## Mean nearest-neighbour distance and density in a set of crystals of space group P4/mmm

Listed below are 13 crystals of space group P4/mmm together with their mean nearest-neighbour distance and density, as obtained from calculations with PET-OMat-S in UPET. No calculation is involved in the mean atomic mass, which is fixed by the chemical formula.

| crystal | mean atomic mass (u) | mean nearest-neighbour distance (Å) | density (g/cm³) |
|---|---|---|---|
| K2NbSbO6 | 39 | 2.18 | 4.9 |
| Eu2TeS | 116 | 3.13 | 6.3 |
| MgCuBiBr | 94 | 2.73 | 6.4 |
| TiNbCN | 42 | 2.19 | 6.5 |
| Mn2FeSiC | 41 | 2.01 | 6.6 |
| Zr2In2CN3 | 58 | 2.32 | 7.5 |
| MnGa2Co | 63 | 2.53 | 8.3 |
| MnCoNi6 | 58 | 2.48 | 8.7 |
| Cu3Ru | 73 | 2.56 | 9.7 |
| CdHgO2 | 86 | 2.42 | 10.0 |
| Hg2Pd | 169 | 2.84 | 12.0 |
| AgAu | 152 | 2.92 | 14.2 |
| InPt5Pb | 185 | 2.84 | 16.5 |

The largest mean nearest-neighbour distance in the table belongs to Eu2TeS (3.13 Å), whereas the smallest mean nearest-neighbour distance is found for Mn2FeSiC (2.01 Å). In general, the mean atomic mass is higher where the mean nearest-neighbour distance is larger. Against this tendency, Eu2TeS has a larger mean nearest-neighbour distance than InPt5Pb (3.13 Å and 2.84 Å) but a lower mean atomic mass (116 u and 185 u).